For 10 crystals with the rock-salt structure, the table gives the minimum direct gaps. These are calculated values, obtained with PBEsol in GPAW 26.7.0. Structure relaxation had been done separately, with PBE. Note that the mean atomic mass comes from the formula alone, not from the calculations.

```
crystal  mean atomic mass (u)  minimum direct gap (eV)
MgS                     28.18                      3.5
CaS                     36.07                      3.1
KCl                     37.27                      4.8
MgSe                    51.64                      2.3
SrS                     59.84                      2.9
CdS                     72.23                      1.5
BaO                     76.66                      2.0
CaTe                    83.84                      2.7
SrTe                   107.61                      2.5
BaTe                   132.47                      1.9
```

The minimum direct gap spans from 1.5 eV for CdS to 4.8 eV for KCl. As a rule, the minimum direct gap is smaller where the mean atomic mass is higher, with some exceptions. One exception is SrTe, with a mean atomic mass of 107.61 u and a minimum direct gap of 2.5 eV, compared with CdS, with a mean atomic mass of 72.23 u and a minimum direct gap of 1.5 eV. Its mean atomic mass is higher, but its minimum direct gap is larger. Along MgS 3.5 eV, CaS 3.1 eV, SrS 2.9 eV, where one element moves down its group and the rest stays the same, the minimum direct gap goes down at every step.